**Lattice parameter b, lattice parameter c and density computed for crystals of space group P-1 that contain arsenic**

Calculations with SevenNet-0 in SevenNet gave the lattice parameter b, lattice parameter c and density of the 6 crystals of space group P-1 that contain arsenic listed here.

\begin{tabular}{lrrr}
\hline
crystal & b (Å) & c (Å) & density (g/cm³) \\
\hline
MgAs2H4O8 & 8.3783 & 9.04 & 2.700 \\
SrAs2H4O8 & 8.1098 & 8.87 & 3.306 \\
CaAs2H4O8 & 7.9868 & 8.76 & 3.073 \\
LaMnCuIr2As12 & 7.4407 & 7.50 & 8.092 \\
LaMnCrIr2As12 & 7.3866 & 7.49 & 8.047 \\
LaMnFeIr2As12 & 7.3428 & 7.43 & 8.235 \\
\hline
\end{tabular}

Crystals with a larger lattice parameter b tended to have a lower density. The tendency did not hold for SrAs2H4O8 and CaAs2H4O8. With a larger lattice parameter b (8.1098 Å against 7.9868 Å), SrAs2H4O8 nevertheless had the higher density of the two (3.306 g/cm³ against 3.073 g/cm³). Of the crystals listed, LaMnFeIr2As12 had the highest density, 8.235 g/cm³, and MgAs2H4O8 had the lowest density, 2.700 g/cm³. The density increased at every step along MgAs2H4O8 2.700 g/cm³, CaAs2H4O8 3.073 g/cm³, SrAs2H4O8 3.306 g/cm³, in which only one element changed, moving down its group.